This page collects 9 crystals of space group R3m together with their formation energy, volume per atom and band gap, which we calculated with vdW-DF-C09 using SIESTA.

| crystal | formation energy (eV/atom) | volume per atom (Å³) | band gap (eV) |
|---|---|---|---|
| NiSnS3 | -0.508 | 18.03 | 0.00 |
| Ga5As2P3 | -0.345 | 21.70 | 0.87 |
| Al5As2P3 | -0.539 | 21.84 | 1.28 |
| In5As2P3 | -0.166 | 27.10 | 0.00 |
| Ga2TeSe | -0.425 | 27.62 | 0.28 |
| Al2TeSe | -0.513 | 28.03 | 1.00 |
| Ge5Sn3 | 0.070 | 28.08 | 0.00 |
| SnPb4TeSe4 | -0.553 | 29.71 | 0.33 |
| GaIn3Sb2As2 | -0.108 | 30.68 | 0.00 |

A clean trend appears in the series Al5As2P3 1.28 eV, Ga5As2P3 0.87 eV, In5As2P3 0.00 eV: as one element is exchanged for the next one down its group, the band gap goes down at each step. Sorting the table by band gap shows the formation energy mostly falling, so crystals with a larger band gap usually have a lower formation energy. One exception to this is Ga5As2P3, which has a larger band gap than NiSnS3 (0.87 eV against 0.00 eV), yet its formation energy of -0.345 eV/atom is higher than the -0.508 eV/atom of NiSnS3. Taken as a group, the 3 crystals that contain tin have a mean band gap of 0.11 eV, the others one of 0.57 eV.